Crystals that contain aluminium: band gaps

For 18 crystals that contain aluminium, the band gaps given below were calculated with HSEsol, using the unnamed code. The structures used here had been relaxed previously with a separate method, PBE. The mean atomic mass is determined by the formula and requires no calculation.

| crystal | band gap (eV) | mean atomic mass (u) |
|---|---|---|
| AlGa2In3As3P3 (P31c) | 0.69 | 69.0 |
| ZnAl2PbO6 (P-6m2) | 0.00 | 42.3 |
| Ba2AlSbO6 (P4/mmm) | 1.37 | 51.9 |
| AlGa4N5 (I-4m2) | 3.13 | 37.6 |
| LaAlO3 (cubic perovskite) | 4.73 | 42.8 |
| Al3InN4 (P3m1) | 2.44 | 31.5 |
| GaAlN2 (Cm) | 3.99 | 31.2 |
| AlBO3 (R-3c) | 7.74 | 17.2 |
| Y2Al3BN6 (Cm) | 3.25 | 29.5 |
| Al2Ga2AsP3 (R3m) | 1.79 | 45.2 |
| AlGa4As5 (I-4m2) | 1.19 | 68.0 |
| Al4Ga4SiGe3O20 (P1) | 4.80 | 29.8 |
| AlGaCu2O4 (P-3m1) | 2.64 | 36.0 |
| AlAgSeS (R3m) | 0.37 | 61.5 |
| Al3In2N5 (R-3m) | 3.27 | 38.1 |
| Al3Ga2InAs6 (P1) | 1.46 | 65.4 |
| AlGaIn2N4 (I-4) | 1.88 | 47.8 |
| LuAlO3 (R32) | 5.75 | 50.0 |

In general, the band gap is smaller where the mean atomic mass is higher. LuAlO3 and Al3InN4 are one exception. LuAlO3 has the higher mean atomic mass of the two, 50.0 u compared with 31.5 u, while its band gap, 5.75 eV, is larger than that of Al3InN4, 2.44 eV. In addition, Al3Ga2InAs6 has a higher mean atomic mass than ZnAl2PbO6 (65.4 u and 42.3 u, respectively) but a larger band gap (1.46 eV and 0.00 eV, respectively), which constitutes a further exception. For the 4 crystals that contain arsenic, the band gap averages 1.28 eV. The remaining crystals average 3.24 eV. The band gap is largest for AlBO3, at 7.74 eV, and smallest for ZnAl2PbO6, at 0.00 eV.